### Table of crystals of space group I4mm that contain tungsten: band gaps

With PBEsol in CP2K, the band gaps were calculated for 6 crystals of space group I4mm that contain tungsten. The results are listed in the table. Relaxation of the structures was done beforehand, with PBE. Unlike the other columns, the mean atomic mass is taken from the formula. No calculation is needed for it.

```
crystal    mean atomic mass (u)  band gap (eV)
WMo2TeO12                  43.5            0.8
TiWO5                      44.5            0.6
VWO5                       45.0            0.0
WSnO5                      54.6            1.9
HfWO5                      63.2            1.4
TaNbW3                    165.1            0.0
```

For these crystals, the band gap cannot be told from the mean atomic mass. No clear relation is found.

The band gaps obtained with PBEsol are usually smaller than measured band gaps.